## Results for sheets that contain arsenic: layer spacing and mean nearest-neighbour distance

The following values are calculated, not measured: layer spacing and mean nearest-neighbour distance for 16 sheets that contain arsenic, obtained with PBE+D3(BJ) in GPAW.

| crystal | form | layer spacing (Å) | mean nearest-neighbour distance (Å) |
|---|---|---|---|
| VAsBr | 2 layers | 6.15 | 2.5169 |
| AsP | 2 layers | 5.23 | 2.3072 |
| GeAsSe | 3 layers | 5.81 | 2.4132 |
| MgZnAsCl | 3 layers | 6.64 | 2.4637 |
| TaV2AsS6 | 2 layers | 6.82 | 2.2636 |
| Sb4AsTe4Br | 2 layers | 10.02 | 2.9060 |
| AgBiAsCl | 2 layers | 7.43 | 2.7045 |
| BiAsTeSe2 | turned 180°, Te over Bi | 9.67 | 2.8308 |
| As2Te3 | 3 layers | 7.01 | 2.7416 |
| WAsBr | 2 layers | 6.27 | 2.5948 |
| SiPbAs2 | 3 layers | 8.70 | 2.4597 |
| Zn2AsBr | 2 layers | 6.80 | 2.4442 |
| NaBiAsBr | 3 layers | 7.60 | 2.7766 |
| PdAs2 | 5 layers | 5.80 | 2.7042 |
| BiAsTe2Se | 3 layers | 9.67 | 2.9120 |
| Bi4AsTe4Cl | 2 layers | 9.86 | 3.0215 |

AsP shows the smallest layer spacing (5.23 Å), and Sb4AsTe4Br the largest (10.02 Å). There is a general tendency for the mean nearest-neighbour distance to be larger in crystals whose layer spacing is larger, with some departures.

This does not hold for TaV2AsS6 and PdAs2. Although the layer spacing of TaV2AsS6 is larger (6.82 Å compared with 5.80 Å), its mean nearest-neighbour distance is smaller (2.2636 Å compared with 2.7042 Å). The 5 crystals that contain tellurium have a mean layer spacing of 9.25 Å, against 6.66 Å for the others.